## Calculated mean nearest-neighbour distance, minimum direct gap and density for crystals of three elements

The mean nearest-neighbour distance, minimum direct gap and density below were calculated for 7 crystals of three elements with vdW-DF3-opt1, using Quantum ESPRESSO.

```
crystal,mean nearest-neighbour distance (Å),minimum direct gap (eV),density (g/cm³)
AgGaS2 (R3m),2.43,0.7,5.327
CdSn4S5 (I4),2.76,0.3,5.273
ZnCd3S4 (P-43m),2.41,1.1,4.688
SrZnO2 (R-3m),1.93,3.0,4.174
GaAlP2 (I-42d),2.37,1.6,3.228
Cd2HgS3 (P3m1),2.54,0.3,5.718
SrTiO3 (R-3c),2.09,2.0,5.148
```

Of the crystals, 4 contain sulfur. Their mean minimum direct gap is 0.6 eV, against 2.2 eV for the others. Crystals with a larger mean nearest-neighbour distance mostly have a smaller minimum direct gap.